Crystals of two elements: density, density of states near the Fermi level and mean nearest-neighbour distance

For 7 crystals of two elements, the table gives the density, density of states near the Fermi level and mean nearest-neighbour distance that TPSS calculations in VASP 6.6.1 yield. The calculations do not produce the mean atomic mass. It follows from the formula.

```
crystal    structure  density (g/cm³)  mean atomic mass (u)  DOS within 0.2 eV of the Fermi level (states/eV per atom)  mean nearest-neighbour distance (Å)
CeZr            R-3m            7.753                115.67                                                      2.335                               3.2444
LiBi          P4/mmm            7.688                107.96                                                      0.322                               3.1488
Au2Bi    cubic Laves           15.584                200.97                                                      0.225                               2.9949
ZnAg          P4/mmm            9.372                 86.62                                                      0.244                               2.7126
WAs           I4_1md           13.282                129.38                                                      0.630                               2.5537
FeCo       CsCl type            8.523                 57.39                                                      0.660                               2.4399
YO         rock salt            6.306                 52.45                                                      0.396                               2.3993
```

The lowest density belongs to YO (6.306 g/cm³), the highest density to Au2Bi (15.584 g/cm³). The density and the mean atomic mass tend to rise together: a higher density usually comes with a higher mean atomic mass. The tendency does not hold for ZnAg and CeZr. Although ZnAg has a higher density (9.372 g/cm³ against 7.753 g/cm³), its mean atomic mass is lower than that of CeZr (86.62 u against 115.67 u). CeZr has heavier atoms than ZnAg, yet it has the lower density. The reason lies in the volume per atom, which is 24.773 Å³ for CeZr and 15.348 Å³ for ZnAg.